**Table of formation energy and mean nearest-neighbour distance for crystals of space group P4_2/mnm**

This section reports formation energy and mean nearest-neighbour distance of 15 crystals of space group P4_2/mnm, computed with MACE-MPA-0 in MACE. The mean atomic mass is not a calculated quantity. It follows directly from the chemical formula.

\begin{tabular}{lrrr}
\hline
crystal & formation energy (eV/atom) & mean atomic mass (u) & mean nearest-neighbour distance (Å) \\
\hline
MgCu4P2 & -0.21 & 48.6 & 2.3841 \\
IrO2 & -0.94 & 74.7 & 1.9823 \\
Ga3Fe & -0.22 & 66.3 & 2.3620 \\
SbO2 & -1.40 & 51.3 & 2.1511 \\
Ga3Co & -0.28 & 67.0 & 2.3556 \\
MgNb2O6 & -2.78 & 34.0 & 2.0160 \\
V2Al & -0.16 & 43.0 & 2.4712 \\
Ga3Ir & -0.37 & 100.3 & 2.4586 \\
WS2 & -0.37 & 82.7 & 2.3778 \\
TcO2 & -1.56 & 43.0 & 1.9448 \\
K3PtO2 & -1.09 & 57.4 & 2.3298 \\
SnO2 & -1.82 & 50.2 & 2.0861 \\
BiO2 & -1.16 & 80.3 & 2.2487 \\
K2Zn6O7 & -1.53 & 38.8 & 2.0706 \\
CaBi2O6 & -1.49 & 61.6 & 2.1768 \\
\hline
\end{tabular}

The highest formation energy in the table belongs to V2Al (-0.16 eV/atom), the lowest to MgNb2O6 (-2.78 eV/atom). Crystals with a higher formation energy tend to have a larger mean nearest-neighbour distance as well, though not in every case. The tendency does not hold for IrO2 compared with CaBi2O6. With a higher formation energy (-0.94 eV/atom, against -1.49 eV/atom for CaBi2O6), IrO2 has a smaller mean nearest-neighbour distance, 1.9823 Å against 2.1768 Å. The mean formation energy is -1.53 eV/atom over the 9 crystals that contain oxygen and -0.27 eV/atom over all other entries.